The minimum direct gaps shown here were calculated for 6 crystals that contain selenium with VASP 6.6.1 at the mBEEF level. The crystal structures had been relaxed with r2SCAN+rVV10 before these calculations. Mean atomic mass follows from the formula alone and is not a result of the calculations.

<table>
<tr><th>crystal</th><th>structure</th><th>mean atomic mass (u)</th><th>minimum direct gap (eV)</th></tr>
<tr><td>Se2C</td><td>Pna2_1</td><td>56.7</td><td>2.59</td></tr>
<tr><td>Ge2TeSe</td><td>Pmc2_1</td><td>88.0</td><td>0.95</td></tr>
<tr><td>Se2C</td><td>rutile</td><td>56.7</td><td>2.48</td></tr>
<tr><td>Se2C</td><td>Pnma</td><td>56.7</td><td>2.48</td></tr>
<tr><td>Ge4TeSe3</td><td>P2_1/m</td><td>81.9</td><td>0.94</td></tr>
<tr><td>Se2C</td><td>Pa-3</td><td>56.7</td><td>2.78</td></tr>
</table>

Most crystals with a higher mean atomic mass have a smaller minimum direct gap, with some exceptions. The trend does not always hold. Ge2TeSe has a higher mean atomic mass than Ge4TeSe3 (88.0 u against 81.9 u), yet its minimum direct gap is larger: 0.95 eV compared with 0.94 eV. The minimum direct gap ranges from 0.94 eV for Ge4TeSe3 to 2.78 eV for Se2C (Pa-3).